Calculated values of minimum direct gap and volume per atom are given for 14 crystals of three elements. The calculations used r2SCAN in VASP 6.6.1. The mean atomic mass is fixed by the formula and does not depend on the calculations.

<table>
<tr><th>crystal</th><th>minimum direct gap (eV)</th><th>mean atomic mass (u)</th><th>volume per atom (Å³)</th></tr>
<tr><td>Ba3SnS4 (Pm-3m)</td><td>1.20</td><td>82</td><td>31.608</td></tr>
<tr><td>Al3Sb2P (I-4m2)</td><td>1.19</td><td>59</td><td>26.226</td></tr>
<tr><td>Al2SbAs (Pmm2)</td><td>1.29</td><td>63</td><td>26.041</td></tr>
<tr><td>Ga2InAs3 (Cmc2_1)</td><td>0.63</td><td>80</td><td>24.502</td></tr>
<tr><td>Ga5In2As7 (Cm)</td><td>0.51</td><td>79</td><td>24.291</td></tr>
<tr><td>CuInS2 (P-4m2)</td><td>0.35</td><td>61</td><td>21.210</td></tr>
<tr><td>Ca2SO (Pmma)</td><td>1.44</td><td>32</td><td>18.445</td></tr>
<tr><td>AlAgS2 (P3m1)</td><td>2.40</td><td>50</td><td>18.291</td></tr>
<tr><td>AlB3As4 (Amm2)</td><td>0.93</td><td>45</td><td>16.048</td></tr>
<tr><td>Na2SeO4 (Fddd)</td><td>4.34</td><td>27</td><td>13.718</td></tr>
<tr><td>Li3BiO4 (I-42m)</td><td>1.88</td><td>37</td><td>11.857</td></tr>
<tr><td>ScAl2N3 (P3m1)</td><td>3.49</td><td>23</td><td>11.740</td></tr>
<tr><td>Al5InN6 (P3m1)</td><td>1.86</td><td>28</td><td>11.200</td></tr>
<tr><td>Al3In2N5 (R-3m)</td><td>2.92</td><td>38</td><td>9.994</td></tr>
</table>

On the whole, the minimum direct gap falls as the mean atomic mass rises. Compare Ba3SnS4 with CuInS2: the mean atomic mass is 82 u against 61 u, so higher for Ba3SnS4, while the minimum direct gap of Ba3SnS4 is larger, 1.20 eV against 0.35 eV. Na2SeO4 has the largest minimum direct gap (4.34 eV), while CuInS2 has the smallest minimum direct gap (0.35 eV).